Crystals that contain palladium: bulk modulus and formation energy

The table lists bulk modulus and formation energy for 7 crystals that contain palladium, calculated with PBE in the unnamed plane-wave code.

| crystal | structure | bulk modulus (GPa) | formation energy (eV/atom) |
|---|---|---|---|
| PdPtF6 | R-3 | 26 | -1.2213 |
| LaPd2As2 | P4/mmm | 93 | -0.8660 |
| LaInPd | P-62m | 73 | -0.8060 |
| LaAl3Pd | I4mm | 85 | -0.7138 |
| PdPtSn2 | P-3m1 | 113 | -0.5420 |
| Zn2AuPd | Heusler | 130 | -0.3779 |
| PdSi | P2_13 | 148 | -0.3709 |

Crystals with a higher bulk modulus mostly have a higher formation energy as well. The tendency does not hold for LaPd2As2 and LaInPd. Despite a higher bulk modulus (93 GPa against 73 GPa), LaPd2As2 has a lower formation energy, -0.8660 eV/atom against -0.8060 eV/atom. Formation energy ranges from -1.2213 eV/atom for PdPtF6 to -0.3709 eV/atom for PdSi.